A comparison of crystals of space group Cmmm that contain nitrogen by lattice parameter c and lattice parameter b

My calculations with GFN1-xTB in tblite 0.8.0 gave the lattice parameter c and lattice parameter b of the 6 crystals of space group Cmmm that contain nitrogen shown in the table. The column with the mean atomic mass only depends on the formula, so it is not a calculated result.

| crystal | mean atomic mass (u) | c (Å) | b (Å) |
|---|---|---|---|
| HfTi3N4 | 47 | 3.020 | 8.408 |
| Ti4CN3 | 31 | 2.979 | 8.433 |
| ScTi3N4 | 31 | 2.980 | 8.474 |
| Ga4As3N | 65 | 3.634 | 10.354 |
| Ti8CN7 | 31 | 4.197 | 11.894 |
| Ti3CN2 | 31 | 4.221 | 12.689 |

When I compared the lattice parameter b with the lattice parameter c, a larger lattice parameter b was most of the time linked to a larger lattice parameter c. An example that breaks the pattern is Ti4CN3 compared with HfTi3N4. Its lattice parameter b (8.433 Å) is larger than that of HfTi3N4 (8.408 Å), and still its lattice parameter c (2.979 Å) is smaller than the 3.020 Å of HfTi3N4. The lattice parameter b ranges from 8.408 Å for HfTi3N4 to 12.689 Å for Ti3CN2. The 3 crystals that contain carbon have a mean lattice parameter b of 11.005 Å, while the others have a mean of 9.079 Å.